**Calculated minimum direct gap, effective electron mass and effective hole mass for crystals of four elements**

Below are 8 crystals of four elements. For each one, the table shows the minimum direct gap, effective electron mass and effective hole mass that come out of our PBE calculations in Elk. The geometry comes from another method: we relax each crystal structure with PBEsol before computing anything else.

\begin{tabular}{lrrr}
\hline
crystal & minimum direct gap (eV) & electron mass (mₑ) & hole mass (mₑ) \\
\hline
Al3InSb2As2 (P-4m2) & 0.9 & 0.08 & 0.15 \\
AlIn2AsP2 (P3m1) & 0.7 & 0.07 & 0.16 \\
MgZnCdTe3 (P3m1) & 1.1 & 0.11 & 0.24 \\
Al3InAs2P2 (P-4m2) & 1.3 & 0.36 & 0.26 \\
MgZnCdS3 (P3m1) & 1.8 & 0.19 & 0.47 \\
ZnPbSeS (P3m1) & 1.6 & 0.42 & 0.49 \\
MgCdSeS (P3m1) & 1.8 & 0.17 & 0.51 \\
La2SnPbO6 (R-3) & 2.9 & 0.98 & 1.76 \\
\hline
\end{tabular}

Minimum direct gap and effective hole mass tend to move together here: a larger minimum direct gap usually comes with a larger effective hole mass. One exception shows up with Al3InSb2As2 and AlIn2AsP2: Al3InSb2As2 has the larger minimum direct gap (0.9 eV against 0.7 eV), and still its effective hole mass is smaller, 0.15 mₑ against 0.16 mₑ.

If we split the table, the 3 crystals that contain indium average 1.0 eV in minimum direct gap, while the rest average 1.8 eV. Of all these crystals, AlIn2AsP2 shows the smallest minimum direct gap at 0.7 eV, while La2SnPbO6 reaches 2.9 eV, the largest minimum direct gap here.